Calculated Poisson's ratio and phonon-limited resistivity at 300 K of crystals with the hcp structure

The following values of Poisson's ratio and phonon-limited resistivity at 300 K for 9 crystals with the hcp structure are calculated, not measured. The calculations used r2SCAN as implemented in the unnamed plane-wave code.

```
crystal  Poisson's ratio  resistivity from phonons at 300 K (μΩ cm)
Na                 0.330                                       2.90
Be                 0.042                                       3.16
Mg                 0.258                                       4.16
Ru                 0.241                                       6.52
Os                 0.232                                       7.35
Li                 0.316                                       9.09
Zr                 0.314                                      42.26
Lu                 0.233                                      51.53
Sc                 0.283                                      57.85
```

Na has the highest Poisson's ratio in the table, at 0.330, while Be has the lowest, at 0.042. Knowing the Poisson's ratio of a crystal in this set gives little indication of its phonon-limited resistivity at 300 K. A similar Poisson's ratio does not guarantee a similar phonon-limited resistivity at 300 K: Li and Zr have a Poisson's ratio of 0.316 and 0.314, but a phonon-limited resistivity at 300 K of 9.09 μΩ cm and 42.26 μΩ cm.